## Values of transverse speed of sound, Poisson's ratio and density in crystals of four elements

Below you will find 14 crystals of four elements, each with its transverse speed of sound, Poisson's ratio and density as calculated in the unnamed plane-wave code with r2SCAN.

| crystal | structure | transverse speed of sound (km/s) | Poisson's ratio | density (g/cm³) |
|---|---|---|---|---|
| Al3Ga2InP6 | P31m | 3.795 | 0.2600 | 3.4 |
| Cs3Rb2Ca2As3 | Imm2 | 1.752 | 0.2582 | 3.8 |
| Sc4Ga2Ge3O15 | Cc | 3.883 | 0.3144 | 4.4 |
| Cs2NaMoF6 | Fm-3m | 2.128 | 0.2787 | 4.8 |
| Sc2InCu3O6 | C2/m | 2.895 | 0.3635 | 5.2 |
| AlGaHgSe2 | C2/m | 1.391 | 0.2733 | 5.4 |
| Sc2Zn4FeGe2 | I4/mmm | 2.917 | 0.2658 | 6.0 |
| Zr2Ti2CuAg | P4mm | 2.518 | 0.3331 | 6.8 |
| HfTiSi2Ge2 | F222 | 3.689 | 0.1948 | 7.5 |
| AgPdSnSb | P3m1 | 1.642 | 0.3661 | 8.5 |
| MnInNiRh | Pmmm | 2.534 | 0.3297 | 9.4 |
| ZrHfNb2N4 | P-6m2 | 4.218 | 0.2603 | 9.5 |
| Ta3Mo3CN5 | P2 | 4.379 | 0.2356 | 12.0 |
| CuAgIrRu | P4mm | 2.685 | 0.2889 | 13.6 |

The density ranges from 3.4 g/cm³ for Al3Ga2InP6 up to 13.6 g/cm³ for CuAgIrRu. The transverse speed of sound does not follow the density in any obvious way in this set. A similar density does not guarantee a similar transverse speed of sound. MnInNiRh and ZrHfNb2N4 sit at 9.4 g/cm³ and 9.5 g/cm³, yet their transverse speed of sound values are 2.534 km/s and 4.218 km/s.